This table covers 13 crystals that contain titanium. Its columns give the volume per atom and density. The numbers come from SevenNet-l3i5 calculations run in SevenNet 0.13.0. The column with the mean atomic mass needs no calculation. You can get it from the formula alone.

```
crystal	structure	volume per atom (Å³)	mean atomic mass (u)	density (g/cm³)
TiPt	Pmma	15.7	121.5	12.842
HfTiCN	P3m1	11.2	63.1	9.350
Ti2SnPb3O9	P4/mmm	13.0	65.3	8.322
TiRh	P4/nmm	15.3	75.4	8.189
Hf2TiMoSi4	Pm	15.8	76.6	8.046
ZrHf2TiSe8	P-42m	23.7	94.0	6.582
Ba2TiSnO6	Amm2	14.1	53.7	6.307
TiWO5	Cc	11.9	44.5	6.226
TiTaNbSi6	P2	14.6	54.5	6.207
Zr4TiO10	R-3m	11.0	38.2	5.769
TiSi2SnO8	I-4m2	10.5	29.2	4.641
TiNbV2O8	P2/m	11.1	30.9	4.623
TiO2	Pbcn	10.5	26.6	4.199
```

Which crystal has the highest density? The answer is TiPt, with 12.842 g/cm³. The lowest density is found for TiO2, with 4.199 g/cm³. Now compare the mean atomic mass with the density. Crystals with a higher mean atomic mass mostly have a higher density as well. This is a tendency, not a strict rule. The trend has exceptions, and ZrHf2TiSe8 and HfTiCN are one example. ZrHf2TiSe8 has a higher mean atomic mass than HfTiCN (94.0 u versus 63.1 u). Still, the density of ZrHf2TiSe8 is lower (6.582 g/cm³ versus 9.350 g/cm³). Compare ZrHf2TiSe8 with HfTiCN. The crystal ZrHf2TiSe8 has heavier atoms. Yet ZrHf2TiSe8 is less dense. This is because its atoms take up more room, at 23.7 Å³ compared with 11.2 Å³. Since density is mean atomic mass divided by volume per atom, this fully explains the result. Here is one more case that does not follow the tendency. It concerns Hf2TiMoSi4 and Ti2SnPb3O9. Hf2TiMoSi4 has a higher mean atomic mass than Ti2SnPb3O9 (76.6 u and 65.3 u). But Hf2TiMoSi4 has a lower density (8.046 g/cm³ and 8.322 g/cm³). Density depends on two things. One is the mean atomic mass. The other is the volume per atom. The atoms of Hf2TiMoSi4 are heavier than those of Ti2SnPb3O9. But they also take up more room, 15.8 Å³ against 13.0 Å³. That larger volume is why Hf2TiMoSi4 is the less dense crystal. The table contains 7 crystals that contain oxygen. For these, the mean density comes to 5.727 g/cm³. For all others it comes to 8.536 g/cm³.